**A table of crystals that contain aluminium with their elastic constant C33 and Poisson's ratio**

We calculated the elastic constant C33 and Poisson's ratio for 19 crystals that contain aluminium with PET-OMat-S in UPET 0.3.1. The results are given in the table.

```
crystal      structure  C33 (GPa)  Poisson's ratio
Al3AuRu2        P4/mmm      295.1            0.278
Al4GaIr5        P4/mmm      294.9            0.326
NbAl6W          P4/mmm      280.9            0.251
Al3Co2            R-3m      276.8            0.302
Hf4Al2CN         P-3m1      249.1            0.227
ScAlGa2N4        P-42m      224.1            0.294
AlCu3Pt4        I4/mmm      207.8            0.353
AlPd6BBi           P-6      175.8            0.396
Al2CuPt           P4mm      165.7            0.392
Al5NiCu            R3m      155.5            0.367
Al2CS             P3m1      152.0            0.233
Al5Co3Ir2        P-6m2      148.0            0.352
ZnAl4As4Se         R3m      129.5            0.253
YZn4Al8         I4/mmm      102.3            0.406
AlGa4As5           I-4       97.8            0.235
Al3CuAs2Se2      P-4m2       93.5            0.278
Al3CuAs2Te2      P-4m2       86.4            0.276
MnAlSbS            R3m       81.8            0.311
AlIn3Sb3As         R3m       62.0            0.279
```

Sorting the crystals by elastic constant C33 left their Poisson's ratio values in no recognisable order. In this set, the Poisson's ratio ranged from 0.227 for Hf4Al2CN to 0.406 for YZn4Al8.